**Calculated band gap and ionisation energy of films with (10-10) faces**

I ran HSE06 calculations in VASP 6.6.1 for 14 films with (10-10) faces, and the table below gives the band gap and ionisation energy that came out of them. The geometries come from an earlier relaxation with PBE, not from these calculations.

| crystal | crystal structure | film | band gap (eV) | ionisation energy (eV) |
|---|---|---|---|---|
| InN(10-10) | wurtzite | 15.5 Å | 0.78 | 5.7 |
| Hg2SeS(10-10) | P6_3mc | 3.8 Å | 1.32 | 5.9 |
| PbS(10-10) | P6_3mc | 7.1 Å | 1.49 | 5.4 |
| InAs(10-10) | wurtzite | 3.8 Å | 1.98 | 5.5 |
| NaS(10-10) | P-62m | 4.4 Å | 2.29 | 4.2 |
| AgHF2(10-10) | R-3m | 8.9 Å | 2.73 | 7.7 |
| Si(10-10) | R-3 | 3.4 Å, H-capped | 3.57 | 6.0 |
| AlN(10-10) | wurtzite | 10.8 Å | 3.81 | 6.5 |
| SiC(10-10) | P6_3mc | 5.4 Å, H-capped | 4.22 | 5.8 |
| MgO(10-10) | P6_3/mmc | 18.3 Å | 4.54 | 6.4 |
| BN(10-10) | wurtzite | 11.1 Å | 5.22 | 7.3 |
| LiI(10-10) | wurtzite | 4.0 Å | 5.70 | 7.4 |
| LiCl(10-10) | wurtzite | 10.2 Å | 7.05 | 8.5 |
| Rb2SnF6(10-10) | P-3m1 | 10.7 Å | 7.57 | 9.1 |

The band gap follows the ionisation energy fairly well, in the sense that crystals whose ionisation energy is higher mostly have a larger band gap too. An example that does not follow the pattern is AgHF2(10-10), whose ionisation energy of 7.7 eV exceeds the 6.4 eV of MgO(10-10), while the band gap of AgHF2(10-10) (2.73 eV) is smaller than that of MgO(10-10) (4.54 eV). With an ionisation energy of 5.7 eV, InN(10-10) is almost level with SiC(10-10) at 5.8 eV, but the band gap is 0.78 eV for InN(10-10) and 4.22 eV for SiC(10-10). Among the crystals that contain sulfur, of which there are 3, the mean band gap comes to 1.70 eV. The other crystals have a mean of 4.29 eV.